**Computed net spin moment per atom, volume per atom and formation energy for crystals that contain niobium**

Below are 10 crystals that contain niobium with their net spin moment per atom, volume per atom and formation energy. All values were calculated with PBE in VASP.

```
crystal,structure,net moment per atom (μB),volume per atom (Å³),formation energy (eV/atom)
HfTiTaNbO8,Cmm2,0.16,11.99,-2.925
NbCrO4,I-4m2,0.50,12.21,-2.364
NbV2MoO8,Cmmm,0.33,10.87,-2.318
Nb6Fe16Si7,Fm-3m,0.00,12.19,-0.441
Nb8Cr2Si3Sn3,Fmm2,0.00,17.28,-0.270
ZrNbFe4,P-3m1,0.94,13.81,-0.192
Nb5FeSn2,I4/mcm,0.19,18.35,-0.124
Zr2NbCo,I-42m,0.00,18.45,-0.122
NbCrFe,Cm,0.00,13.51,-0.073
Nb3CoAgMo3,R3,0.17,16.21,0.153
```

On the whole, crystals with a larger volume per atom also have a higher formation energy, though not without exceptions. There are exceptions, such as Nb8Cr2Si3Sn3 compared with NbCrFe. The volume per atom is larger for Nb8Cr2Si3Sn3, at 17.28 Å³ rather than 13.51 Å³, and yet the formation energy is lower, at −0.270 eV/atom rather than −0.073 eV/atom. The formation energy ranges from −2.925 eV/atom for HfTiTaNbO8 up to 0.153 eV/atom for Nb3CoAgMo3. With a volume per atom of 12.21 Å³, NbCrO4 is very close to Nb6Fe16Si7 at 12.19 Å³. Their formation energy is another matter, at −2.364 eV/atom and −0.441 eV/atom respectively. Averaged over the 3 crystals that contain oxygen, the formation energy is −2.536 eV/atom. For the others it is −0.153 eV/atom.